Listed below are 11 crystals that contain mercury with their longitudinal speed of sound, shear modulus and Debye temperature, each worked out in MACE 0.3.16 with MACE-MPA-0.

| crystal | longitudinal speed of sound (km/s) | shear modulus (GPa) | elastic Debye temperature (K) |
|---|---|---|---|
| Hf2ZnHgO6 (R32) | 5.4 | 75.57 | 405 |
| NiHgF3 (cubic perovskite) | 4.5 | 37.42 | 308 |
| EuLu3Cd2Hg2 (P-4m2) | 2.9 | 26.52 | 179 |
| Zn2CdHgS4 (P-42m) | 4.2 | 22.82 | 247 |
| ScZrAgHg5 (Amm2) | 2.9 | 22.07 | 163 |
| ZnHgSe2 (Pna2_1) | 3.3 | 17.63 | 183 |
| HgS (zinc blende) | 3.1 | 15.16 | 163 |
| Mg2ZnHgTe3Se (Aem2) | 3.4 | 14.78 | 180 |
| MgHg3S2O2 (P3m1) | 3.2 | 13.78 | 169 |
| Mg2Hg3Te5 (Imm2) | 3.0 | 13.75 | 154 |
| Hg2TeSe (P3m1) | 2.7 | 13.11 | 137 |

A higher Debye temperature mostly goes with a higher longitudinal speed of sound here, although the trend is not strict. EuLu3Cd2Hg2 goes against this: its Debye temperature is higher than that of HgS (179 K against 163 K), yet its longitudinal speed of sound is lower (2.9 km/s against 3.1 km/s). Of all the crystals in the table, Hf2ZnHgO6 has the highest Debye temperature at 405 K, while Hg2TeSe has the lowest Debye temperature at 137 K. If we split the table, the 4 crystals that contain zinc come to a mean Debye temperature of 254 K, against 182 K for all others.